Calculated effective electron mass and band gap of crystals that contain sodium

For 16 crystals that contain sodium we calculated the effective electron mass and band gap with mBJ in VASP, and the results are in the table below. All geometries were relaxed with PBEsol beforehand. The mean atomic mass is not a calculated result. It follows directly from the formula.

| crystal | structure | mean atomic mass (u) | electron mass (mₑ) | band gap (eV) |
|---|---|---|---|---|
| NaLi4F5 | I4/mmm | 14.6 | 0.8 | 11.52 |
| Na4I3Cl | Pm-3m | 63.5 | 0.4 | 6.08 |
| Na3Li5O4 | P-43m | 14.0 | 0.6 | 6.07 |
| NaH2N | Fddd | 9.8 | 0.6 | 5.10 |
| Na2S | antifluorite | 26.0 | 0.4 | 5.01 |
| Na8SeS3 | Pm-3m | 29.9 | 0.4 | 4.79 |
| Na8Se3S | Pm-3m | 37.7 | 0.4 | 4.35 |
| Na7LiO4 | C2/m | 19.3 | 0.6 | 4.18 |
| NaSn2BiO6 | Cmm2 | 56.5 | 0.4 | 3.13 |
| Na2ZnSnO4 | P1 | 36.8 | 0.5 | 3.13 |
| NaRhO2 | R-3m | 39.5 | 1.3 | 2.77 |
| Na3AsSe3 | P2_13 | 54.4 | 2.2 | 2.70 |
| Na2Zn2SeC | P4mm | 44.6 | 0.7 | 1.63 |
| NaPb2BiO6 | P4mm | 74.2 | 0.4 | 1.47 |
| NaLiBi2O6 | R3 | 54.4 | 0.7 | 1.27 |
| NaSbTeSe | P3m1 | 87.8 | 0.2 | 0.59 |

Of all crystals in the table, NaLi4F5 has the largest band gap (11.52 eV) and NaSbTeSe the smallest band gap (0.59 eV). There is a rough trend that the mean atomic mass is lower where the band gap is larger. Na4I3Cl and Na2ZnSnO4 go the other way. Although the band gap of Na4I3Cl (6.08 eV) is larger than that of Na2ZnSnO4 (3.13 eV), the mean atomic mass of Na4I3Cl (63.5 u) is higher than that of Na2ZnSnO4 (36.8 u). With a band gap of 6.08 eV for Na4I3Cl and 6.07 eV for Na3Li5O4, the two are almost equal there, yet the mean atomic mass is 63.5 u against 14.0 u. Crystals that contain bismuth (3 of them) have a mean band gap of 1.96 eV, compared with 4.46 eV for the others.